### Table of band gaps for crystals that contain yttrium

This table contains calculated band gaps for 12 crystals that contain yttrium. Method: PW91. Code: FLEUR MaX-R8.1. The atomic positions and cell shapes come from an earlier relaxation with PBE. The mean atomic mass is not a calculated result. It follows from the chemical formula.

```
crystal        structure  band gap (eV)  mean atomic mass (u)
Y3GaN4             P-43m          0.424                 49.06
YMn6Si2Ge2Sn2     P6/mmm          0.000                 65.95
YMn6Si3Ge2Sn       P-6m2          0.000                 58.98
YSc6InN8            C2/m          0.452                 36.59
YSe            rock salt          0.000                 83.94
LaY5O9                Cm          3.885                 48.50
YCuO2               R-3m          2.680                 46.11
YN             rock salt          0.223                 51.46
YIn2N3              Immm          0.281                 60.09
YInN2             P4/mmm          0.000                 57.94
Y2O3                C2/m          4.035                 45.16
YAl2N3             P-3m1          0.671                 30.82
```

Pair with matching mean atomic mass but differing band gap: Y3GaN4 (49.06 u, 0.424 eV) and LaY5O9 (48.50 u, 3.885 eV). A higher mean atomic mass mostly goes with a smaller band gap in these crystals. An exception is LaY5O9: its mean atomic mass is higher than that of YSc6InN8 (48.50 u against 36.59 u), yet its band gap is larger (3.885 eV against 0.452 eV). A further exception is YIn2N3. Its mean atomic mass of 60.09 u is higher than the 57.94 u of YInN2, yet its band gap of 0.281 eV is larger than the 0.000 eV of YInN2. The 3 crystals that contain oxygen have a mean band gap of 3.533 eV, the remaining ones 0.228 eV.